The table below lists the density of states near the Fermi level, Fermi velocity and volume per atom of 8 crystals of two elements, all calculated with PBEsol in VASP.

| crystal | structure | DOS within 0.2 eV of the Fermi level (states/eV per atom) | mean Fermi velocity (×10⁵ m/s) | volume per atom (Å³) |
|---|---|---|---|---|
| AlCd2 | I4/mmm | 0.3 | 12.181 | 20.4 |
| ScAu | CsCl type | 0.8 | 5.208 | 18.9 |
| NiSn | R-3m | 0.7 | 5.327 | 16.5 |
| TlPd3 | I4/mmm | 0.4 | 6.504 | 16.1 |
| MnZn2 | P4/mmm | 0.8 | 3.753 | 16.1 |
| CoMo2 | fluorite | 1.3 | 3.353 | 15.2 |
| NbN | wurtzite | 0.3 | 3.282 | 12.9 |
| NiPd | P4/nmm | 1.4 | 2.673 | 12.6 |

On the whole, the volume per atom goes up with the Fermi velocity: where the Fermi velocity is higher, the volume per atom tends to be larger too. Not every pair fits. TlPd3 has a Fermi velocity of 6.504 ×10⁵ m/s and ScAu one of 5.208 ×10⁵ m/s, so the Fermi velocity of TlPd3 is higher, but the volume per atom of TlPd3 is smaller: 16.1 Å³, compared with 18.9 Å³ for ScAu. The volume per atom spans from 12.6 Å³ for NiPd to 20.4 Å³ for AlCd2.